Crystals of four elements: Young's modulus and longitudinal speed of sound

We start from a table of 15 crystals of four elements. The columns give the Young's modulus and longitudinal speed of sound, which were obtained from MACE-MPA-0 calculations run in MACE.

\begin{tabular}{lrrr}
\hline
crystal & structure & Young's modulus (GPa) & longitudinal speed of sound (km/s) \\
\hline
BeAg2SnSe4 & I-4 & 44.05 & 3.568 \\
BaScSiGe & Amm2 & 52.13 & 3.893 \\
MgCr4CdSe8 & F-43m & 57.73 & 4.275 \\
ZrTi2Pb3O9 & Cmm2 & 85.49 & 3.968 \\
CaLaBi2O6 & Fm-3m & 92.13 & 4.659 \\
CaLu2CrO6 & R-3 & 138.65 & 5.163 \\
MnZn2Al2Ni3 & P4mm & 142.69 & 5.473 \\
LiCuIr2O6 & R3 & 146.59 & 5.267 \\
LaLu2YO6 & Pmn2\_1 & 180.43 & 5.478 \\
MnCoIrSi & F-43m & 188.14 & 5.360 \\
Ta3NbGa4O16 & C2 & 201.80 & 6.224 \\
TaAg2AsO6 & R-3 & 209.31 & 5.938 \\
Fe3Ni2AgPt6 & C2/m & 221.81 & 4.628 \\
Y3Sc2AlN6 & Cm & 222.44 & 7.574 \\
BaSrHf2O6 & Pmm2 & 241.86 & 6.110 \\
\hline
\end{tabular}

As a rule, longitudinal speed of sound and Young's modulus move together in this table. A higher longitudinal speed of sound tends to come with a higher Young's modulus, though not in every case. A departure from this is found for MnZn2Al2Ni3 and Fe3Ni2AgPt6. Although the longitudinal speed of sound of MnZn2Al2Ni3 is higher (5.473 km/s versus 4.628 km/s), its Young's modulus is lower (142.69 GPa versus 221.81 GPa). Look at CaLaBi2O6 next to Fe3Ni2AgPt6: a longitudinal speed of sound of 4.659 km/s against 4.628 km/s is hardly a difference, but a Young's modulus of 92.13 GPa against 221.81 GPa clearly is. If we sort by Young's modulus, BaSrHf2O6 comes out on top with 241.86 GPa and BeAg2SnSe4 ends up last with 44.05 GPa.